### Volume per atom, band gap and lattice parameter c: calculated values for crystals of space group Cmc2_1 that contain phosphorus

The 6 crystals of space group Cmc2_1 that contain phosphorus in this table are compared by volume per atom, band gap and lattice parameter c. The calculations used PBE and were run in Quantum ESPRESSO.

```json
[
  {"crystal": "Al2InP3", "volume per atom (Å³)": 22.5, "band gap (eV)": 1.817, "c (Å)": 6.54},
  {"crystal": "WP2", "volume per atom (Å³)": 14.9, "band gap (eV)": 0.000, "c (Å)": 5.00},
  {"crystal": "Al3PN2", "volume per atom (Å³)": 13.3, "band gap (eV)": 2.554, "c (Å)": 5.38},
  {"crystal": "Si2P2O", "volume per atom (Å³)": 19.0, "band gap (eV)": 1.493, "c (Å)": 5.91},
  {"crystal": "GaIn2P3", "volume per atom (Å³)": 24.4, "band gap (eV)": 0.808, "c (Å)": 6.71},
  {"crystal": "MoP2", "volume per atom (Å³)": 14.8, "band gap (eV)": 0.000, "c (Å)": 5.00}
]
```

There is a general tendency for the volume per atom to be larger where the lattice parameter c is larger. Compare Al3PN2 (lattice parameter c 5.38 Å, volume per atom 13.3 Å³) with WP2 (lattice parameter c 5.00 Å, volume per atom 14.9 Å³). The lattice parameter c is larger for Al3PN2, but the volume per atom is smaller, contrary to the tendency.